Point defects in crystals that contain sulfur and their calculated change in volume per atom, maximum gap near the Fermi level and distance to the site's neighbours

The table below gives change in volume per atom, maximum gap near the Fermi level and distance to the site's neighbours for 10 point defects in crystals that contain sulfur. All values were obtained from rev-vdW-DF2 calculations carried out in VASP.

| crystal | crystal structure | defect | change in volume (%) | max. gap near the Fermi level (eV) | mean distance to neighbours (Å) |
|---|---|---|---|---|---|
| GeSnSeS | Pmn2_1 | 12.5% Sb | 1.655 | 0.512 | 2.9393 |
| Sn2H2S | C2/m | N-doped, cell of 30 atoms | −3.736 | 0.326 | 2.9298 |
| MoSeS | P-3m1 | Sb-doped, cell of 36 atoms | 1.262 | 0.200 | 2.7721 |
| ZrHf4S10 | C2/m | 5% As | −0.577 | 0.465 | 2.6903 |
| Ge2Sn2Se3S | Pm | 8.33% As | −1.333 | 0.303 | 2.6875 |
| ZnPbS2 | P6_3mc | Bi-doped, cell of 32 atoms | −0.745 | 0.643 | 2.6626 |
| Mo2Se3S | P3m1 | 16.7% As | −1.170 | 0.316 | 2.6049 |
| MoS2 | P6_3/mmc | 25% Cl | 1.639 | 0.247 | 2.5669 |
| Mo2TeSe2S | P3m1 | 12.5% Cl | −0.259 | 0.377 | 2.5426 |
| NbInTl4S6 | Cm | 8.33% P | −0.641 | 0.624 | 2.3526 |

The data give no clear sign that the maximum gap near the Fermi level depends on the change in volume per atom. The change in volume per atom hardly distinguishes GeSnSeS with 12.5% Sb from MoS2 with 25% Cl, with 1.655 % and 1.639 %. Their maximum gaps near the Fermi level, however, are 0.512 eV and 0.247 eV. The values of the change in volume per atom span a range between N-doped Sn2H2S, at −3.736 %, and GeSnSeS with 12.5% Sb, at 1.655 %.